## Crystals that contain tin: minimum direct gaps

This section reports the minimum direct gaps of 18 crystals that contain tin. The values were computed at the HSE06@PBE level using GPAW. Structural relaxation preceded these calculations and was done with PBEsol. The mean atomic mass requires no calculation of the crystal. It is fixed by the composition.

```
crystal,structure,minimum direct gap (eV),mean atomic mass (u)
GeSn3Te4,R3m,0.19,117.39
Ge2SnTe3,Cm,0.47,107.80
Cs2Sn2I3Br3,Cmmm,0.48,112.37
Cs2Sn2BrCl5,Cmmm,0.99,76.04
Cs2Sn2Br3Cl3,P4mm,1.11,84.93
HfSnS4,Imma,1.19,70.91
Sn3N4,Fd-3m,1.56,58.88
PtSn3S8,R-3m,1.82,67.31
SnC5N8,I-4,2.20,20.77
Si3SnC4,P-43m,2.54,31.38
ZrHfSn2O6,Fm-3m,2.74,60.31
RbLaSn2O6,I-42m,3.14,55.78
BaSr2Sn3O9,P-3m1,3.22,54.18
Na2SnO3,Cmcm,3.71,35.45
SrCaSn2O6,Amm2,4.05,46.11
Hf3SnO8,P-4m2,4.28,65.18
SnSiO4,I4_1md,4.29,35.13
Si2GeSnO8,C2,5.28,31.29
```

The minimum direct gap ranges from 0.19 eV for GeSn3Te4 to 5.28 eV for Si2GeSnO8. A higher mean atomic mass usually goes together with a smaller minimum direct gap in this table. The tendency does not hold for Hf3SnO8 and SnC5N8. Of the two, Hf3SnO8 has the higher mean atomic mass, at 65.18 u compared with 20.77 u. Its minimum direct gap, however, is larger: 4.28 eV compared with 2.20 eV.